**Comparing Debye temperature, bulk modulus and formation energy across crystals that contain tantalum**

The table gives calculated Debye temperature, bulk modulus and formation energy for 10 crystals that contain tantalum. The calculations were done in UPET at the PET-MAD-S 1.6 level.

```
crystal     structure  elastic Debye temperature (K)  bulk modulus (GPa)  formation energy (eV/atom)
TaNbAsP            Pc                         417.23              165.17                      -0.872
TaAs2          I4/mmm                         374.92              128.21                      -0.221
TaVCN              Cm                         643.72              271.34                      -0.890
HfTa3C4        P4/mmm                         476.74              245.49                      -0.832
TaNbP4             Cm                         479.48              138.65                      -0.756
Ti2TaNbSi4       Pmm2                         427.29              146.06                      -0.410
ZrTaSi2          R-3m                         342.29              139.00                      -0.440
Ta2Si2Ge3C       Cmm2                         179.35               92.67                       0.266
TaNbP2             Pc                         442.61              170.37                      -1.062
Ta6NbC7          R-3m                         474.01              248.87                      -0.729
```

The highest formation energy we found belongs to Ta2Si2Ge3C, at 0.266 eV/atom. The lowest belongs to TaNbP2, at -1.062 eV/atom. Crystals with a higher formation energy mostly have a lower bulk modulus. Ta6NbC7 and TaNbAsP depart from this pattern. The formation energy is higher for Ta6NbC7 (-0.729 eV/atom) than for TaNbAsP (-0.872 eV/atom), yet the bulk modulus of Ta6NbC7, at 248.87 GPa, is higher than the 165.17 GPa found for TaNbAsP. On average, the formation energy is -0.195 eV/atom for the 3 crystals that contain silicon and -0.766 eV/atom for the rest.